**Crystals that contain sulfur: density and density of states near the Fermi level**

The table below gives the density and density of states near the Fermi level of 13 crystals that contain sulfur, as calculated with PBE+D3(BJ) in GPAW 26.7.0.

```
crystal,structure,density (g/cm³),DOS within 0.2 eV of the Fermi level (states/eV per atom)
NbCoS4,P-6m2,4.5,0.8
ZrMoS4,Cm,4.7,0.6
Ti3Se4S2,P3m1,4.9,0.3
GaCuS2,P4/mmm,5.3,0.4
TiSnSe3S,P3m1,5.4,0.2
TaSnS4,P2/m,5.6,0.4
NbTeS,P-3m1,6.4,0.6
TiPtSe2S2,P3m1,6.4,0.4
TaNbSe2S2,C2/m,6.8,0.5
WSnTeS3,P3m1,6.9,0.1
NbWSe2S2,P3m1,7.2,0.5
HfW2S6,P3m1,7.4,0.1
PbSO,P4/nmm,8.2,0.7
```

The 3 crystals that contain tin have a mean density of states near the Fermi level of 0.2 states/eV per atom, while the remaining crystals have a mean of 0.5 states/eV per atom. No clear relation between the density and the density of states near the Fermi level can be discerned in this table.